Computed ionisation energy and electron affinity in sheets that contain selenium

Here we consider 9 sheets that contain selenium and report their ionisation energy and electron affinity, which were calculated at the PBE level with GPAW 26.7.0. Structural relaxation had been carried out beforehand with PBEsol, and these structures were used without change.

```
crystal         ionisation energy (eV)  electron affinity (eV)
ZrHfSnSe6                         5.97                     5.4
Zr2Hf2Te3Se3S2                    5.04                     5.0
Zr8Te3Se5S8                       5.12                     5.0
Sc2TeSeS                          5.59                     4.6
GaIn5Te5Se                        5.47                     4.2
GaIn5Te2Se4                       5.66                     4.2
In2Se3                            5.38                     4.1
GaIn5Te4Se2                       5.48                     3.9
As4SeS5                           5.60                     3.8
```

The electron affinity does not follow the ionisation energy in any recognizable way across these crystals. The 6 crystals that contain tellurium have a mean ionisation energy of 5.39 eV, compared with 5.65 eV for the rest.